The table below lists 8 crystals of space group Fm-3m that contain oxygen together with their band gap and lattice parameter a, all of which were calculated with r2SCAN in VASP.

```
crystal,band gap (eV),a (Å)
TiTaPb2O6,0.00,8.01
Sr2TiFeO6,0.00,7.69
NaTi2BiO6,2.01,7.73
Pb2SbPO6,2.18,7.95
Ba2ScBiO6,2.30,8.40
Sr6ZrO8,4.29,10.16
Ba2TaInO6,4.76,8.31
Ba2LaSbO6,4.92,8.66
```

A general trend links the two properties, in that a larger band gap usually comes with a larger lattice parameter a. Compare NaTi2BiO6 with TiTaPb2O6: NaTi2BiO6 has the larger band gap, 2.01 eV against 0.00 eV, while its lattice parameter a of 7.73 Å is smaller than the 8.01 Å of TiTaPb2O6.